## Comparing band gaps across crystals of space group I4/mcm

This table lists the band gaps of 8 crystals of space group I4/mcm. The values were calculated with WC in SIESTA 5.4.2. The calculations did not produce the mean atomic mass. It was worked out from the formula.

```
crystal  band gap (eV)  mean atomic mass (u)
AlPt3             0.00                153.06
GaInSe2           0.00                 85.62
PdGe2             0.00                 83.89
CsInS2            2.10                 77.96
CoGe2             0.00                 68.06
RbInS2            2.13                 66.10
KInS2             2.12                 54.51
ScAlO3            2.70                 23.99
```

One element changes down its group in the series KInS2 2.12 eV, RbInS2 2.13 eV, CsInS2 2.10 eV. The band gap neither increases nor decreases all the way. The band gap and the mean atomic mass seem to move in opposite directions. There may be exceptions to this. Comparing CsInS2 and CoGe2 shows an exception. The band gap is larger for CsInS2 (2.10 eV) than for CoGe2 (0.00 eV). The mean atomic mass, however, is higher for CsInS2 (77.96 u) than for CoGe2 (68.06 u). I split the table into two groups. The 3 crystals that contain sulfur have a mean band gap of 2.12 eV. For the rest, the mean is 0.54 eV. WC tends to give band gaps below the measured values.